The following table contains calculated values of minimum direct gap and effective hole mass for 8 crystals of three elements. The calculations were carried out in CP2K with PBE. A different method, PBEsol, had been used to relax the crystal structures before these calculations were made. The column of mean atomic mass was not produced by the calculations. It is simply worked out from the formula.

| crystal | minimum direct gap (eV) | mean atomic mass (u) | hole mass (mₑ) |
|---|---|---|---|
| Zn5Te3Se2 (R3m) | 0.6 | 87 | 0.214 |
| Ga4In3P7 (R3m) | 0.8 | 60 | 0.213 |
| PtSnS4 (Imma) | 1.1 | 74 | 0.674 |
| Si2P2O (Cmc2_1) | 1.6 | 27 | 0.716 |
| ScAlO3 (Cm) | 4.2 | 24 | 3.220 |
| TiSi2O6 (C2) | 4.3 | 22 | 2.665 |
| YHO2 (Pnma) | 5.1 | 30 | 2.850 |
| HfSi2O6 (C2) | 5.5 | 37 | 3.745 |

When the crystals are compared in pairs, the one with the larger minimum direct gap usually also has the larger effective hole mass. The trend does not hold everywhere. Compared with Zn5Te3Se2, Ga4In3P7 has a larger minimum direct gap (0.8 eV against 0.6 eV), but its effective hole mass is smaller (0.213 mₑ against 0.214 mₑ). The smallest minimum direct gap in this set, 0.6 eV, belongs to Zn5Te3Se2, and the largest minimum direct gap, 5.5 eV, belongs to HfSi2O6. A mean minimum direct gap of 4.1 eV is found for the 5 crystals that contain oxygen, and one of 0.8 eV for all the others.